Calculated density and mean nearest-neighbour distance of crystals that contain silicon

The table lists the density and mean nearest-neighbour distance of 10 crystals that contain silicon, calculated with vdW-DF-C09 in SIESTA. The listed mean atomic mass derives from composition alone, not from the calculations.

| crystal | structure | density (g/cm³) | mean atomic mass (u) | mean nearest-neighbour distance (Å) |
|---|---|---|---|---|
| Hf2WSiO8 | Pm | 8.7 | 58 | 1.9320 |
| Co2NiPtSi4 | Pm | 8.0 | 60 | 2.2967 |
| Ti2WMoSi4 | Pmm2 | 6.9 | 61 | 2.5788 |
| SiSn2Pb | Cm | 6.0 | 118 | 2.7016 |
| Zr5Si3 | P6_3/mcm | 5.9 | 68 | 2.7357 |
| SiGe3 | R3m | 4.5 | 61 | 2.4410 |
| Si2Ge2C | Cm | 4.1 | 43 | 2.1492 |
| YAl2Si2 | P-3m1 | 3.3 | 40 | 2.5952 |
| CuSi2P3 | Imm2 | 3.3 | 35 | 2.2450 |
| NaSr2SiI | P4mm | 2.9 | 71 | 2.9926 |

The mean atomic mass is usually higher where the mean nearest-neighbour distance is larger. Compared with Co2NiPtSi4, YAl2Si2 has a larger mean nearest-neighbour distance (2.5952 Å versus 2.2967 Å) and yet a lower mean atomic mass (40 u versus 60 u). The mean nearest-neighbour distance is largest for NaSr2SiI, at 2.9926 Å, and smallest for Hf2WSiO8, at 1.9320 Å. SiSn2Pb and Zr5Si3 nearly match in mean nearest-neighbour distance (2.7016 Å, 2.7357 Å) but not in mean atomic mass (118 u, 68 u).